The table below lists the density, mean nearest-neighbour distance and formation energy of 10 crystals of three elements, all calculated with r2SCAN in GPAW.

```
crystal    structure  density (g/cm³)  mean nearest-neighbour distance (Å)  formation energy (eV/atom)
CuAu2Bi      Heusler            14.13                                2.941                       0.239
Si7Ge2Sn7       P3m1             4.60                                2.530                       0.170
AlIn2Sb3        P3m1             5.21                                2.747                      −0.246
Ga4SbAs3          Cm             5.34                                2.483                      −0.365
AlIn3As4          Cm             5.18                                2.547                      −0.451
PdPtGe2       Pmc2_1            11.38                                2.487                      −0.462
MnPtSn      P4_2/mmc            10.04                                2.709                      −0.477
V4GaTe8        F-43m             6.22                                2.658                      −0.541
La2In8Ir      P4/mmm             8.34                                3.073                      −0.561
Lu3C2I         P-3m1             9.72                                2.536                      −0.914
```

There is no obvious trend linking density to mean nearest-neighbour distance among these crystals.